The table lists the elastic constant C13 and Poisson's ratio of 9 crystals of space group P3m1, calculated with PET-OMAD-S in UPET.

```
crystal      C13 (GPa)  Poisson's ratio
Ga3In3As2N4         68           0.3219
MgZnBeTe3           27           0.3091
GaAlSb2             25           0.2707
ZrGeC2             107           0.3517
Ga2CS               30           0.2417
Al2CS               36           0.2439
AlWCN              145           0.3901
Al3Ga2BP6           46           0.2816
ZnHgS2              47           0.3473
```

In most pairs of crystals, the one with the higher elastic constant C13 also has the higher Poisson's ratio. Ga2CS and GaAlSb2 go against this tendency: Ga2CS has the higher elastic constant C13 (30 GPa against 25 GPa), yet its Poisson's ratio is lower (0.2417 against 0.2707).

Calculations of this kind do not show whether all of these crystals can be made, and some of them exist only on paper.